# Computed Fermi velocity, density of states near the Fermi level and volume per atom for a set of crystals that contain titanium

The table below summarises the Fermi velocity, density of states near the Fermi level and volume per atom of 11 crystals that contain titanium. All values were obtained from PBE calculations performed in SIESTA 5.4.2.

```
crystal           mean Fermi velocity (×10⁵ m/s)  DOS within 0.2 eV of the Fermi level (states/eV per atom)  volume per atom (Å³)
TiSnC2 (R-3m)                               5.17                                                        0.2                12.123
TiNbN (P3m1)                                2.88                                                        0.3                13.122
TiNi (Cmcm)                                 2.12                                                        0.7                13.819
Ti2AlRu (P4/mmm)                            2.14                                                        1.0                15.455
TiGaAgRu (I-4m2)                            3.60                                                        0.6                15.472
TiAl (CsCl type)                            2.71                                                        1.2                16.290
TiAu (P4/nmm)                               4.17                                                        0.5                17.241
TiTaNb2 (P4mm)                              3.89                                                        1.7                17.908
TiTa (P4/mmm)                               3.40                                                        1.6                17.989
TiAs (NiAs type)                            2.87                                                        0.8                18.050
MgTi (WC type)                              2.54                                                        1.2                19.263
```

Across the table, the volume per atom spans from 12.123 Å³ in TiSnC2 up to 19.263 Å³ in MgTi. In broad terms, the density of states near the Fermi level tends to be higher where the volume per atom is larger. Comparing TiAu with Ti2AlRu illustrates a departure from the trend. With a volume per atom of 17.241 Å³ against 15.455 Å³, TiAu might be expected to follow the pattern, yet its density of states near the Fermi level of 0.5 states/eV per atom is lower than the 1.0 states/eV per atom found for Ti2AlRu.